Using VASP at the PBEsol level, the elastic constant C12, Young's modulus and maximum zone-centre phonon frequency without LO shift were obtained for 16 crystals with the rock-salt structure. They are listed below.

| crystal | C12 (GPa) | Young's modulus (GPa) | max. phonon at Γ, no LO shift (cm⁻¹) |
|---|---|---|---|
| CsCl | 5.06 | 17 | 98.3 |
| BaSe | 13.78 | 58 | 107.9 |
| CeS | 14.42 | 140 | 292.2 |
| ScTe | 17.51 | 82 | 210.6 |
| LuBi | 17.53 | 89 | 119.3 |
| ZrSb | 23.01 | 108 | 206.1 |
| SnP | 31.47 | 117 | 135.7 |
| ZrP | 38.50 | 203 | 332.2 |
| CdS | 54.27 | 99 | 142.7 |
| TiB | 55.19 | 218 | 538.4 |
| ZrB | 61.55 | 222 | 447.8 |
| HfB | 62.01 | 237 | 472.6 |
| InC | 90.54 | 166 | 350.3 |
| ThN | 106.51 | 242 | 370.7 |
| CrC | 112.40 | 357 | 491.9 |
| NiH | 176.24 | 210 | 611.2 |

- Crystals with a higher maximum zone-centre phonon frequency without LO shift mostly have a higher Young's modulus as well.
- The tendency does not hold for NiH and ThN. Although NiH has the higher maximum zone-centre phonon frequency without LO shift of the two (611.2 cm⁻¹, 370.7 cm⁻¹), its Young's modulus of 210 GPa is lower than the 242 GPa of ThN.
- No monotonic trend in the maximum zone-centre phonon frequency without LO shift appears down the group in TiB 538.4 cm⁻¹, ZrB 447.8 cm⁻¹, HfB 472.6 cm⁻¹.